For 9 crystals that contain strontium, band gaps were computed using LDA in Quantum ESPRESSO 7.5, and the results are collected below. Geometries come from an earlier relaxation with PBE. Mean atomic mass follows from the chemical formula alone and is given for comparison.

| crystal | mean atomic mass (u) | band gap (eV) |
|---|---|---|
| Ba5Sr3Zn4S12 (Pm) | 66.49 | 2.0 |
| BaSrTi2O6 (P4/mmm) | 41.67 | 1.7 |
| SrCO3 (Pnma) | 29.53 | 4.3 |
| BaSrMgReO6 (F-43m) | 53.15 | 0.0 |
| BaSrMgWO6 (F-43m) | 52.91 | 2.7 |
| Sr2HfNbO6 (P4/mmm) | 54.26 | 0.0 |
| BaSrCl4 (Pmmn) | 61.12 | 4.9 |
| Sr2NbRuO6 (P4/mmm) | 46.52 | 0.0 |
| Sr2TaGaO6 (I4/m) | 52.19 | 4.0 |

The mean atomic mass and the band gap do not follow each other in any clear way here. BaSrMgReO6 and Sr2TaGaO6 have nearly the same mean atomic mass (53.15 u and 52.19 u) but clearly different band gaps: 0.0 eV and 4.0 eV.